The lattice parameter a and Fermi velocity of crystals of the CsCl type from calculation

For 16 crystals of the CsCl type, the table gives the lattice parameter a and Fermi velocity as calculated with MS2 in GPAW 26.7.0.

| crystal | a (Å) | mean Fermi velocity (×10⁵ m/s) |
|---|---|---|
| MnZn | 2.946 | 3.524 |
| CuPt | 2.972 | 3.097 |
| TiRu | 3.063 | 7.360 |
| ZnAg | 3.116 | 15.087 |
| LiAg | 3.125 | 10.306 |
| WMo | 3.144 | 6.450 |
| HfRu | 3.214 | 8.468 |
| InPd | 3.246 | 10.803 |
| HfMo | 3.289 | 4.337 |
| ScAg | 3.407 | 5.238 |
| LuAu | 3.476 | 7.536 |
| LiPb | 3.503 | 14.660 |
| YAs | 3.556 | 3.811 |
| LaAg | 3.785 | 4.836 |
| LaMg | 3.940 | 3.658 |
| BaHg | 4.150 | 6.537 |

No clear relation between lattice parameter a and Fermi velocity appears in these data.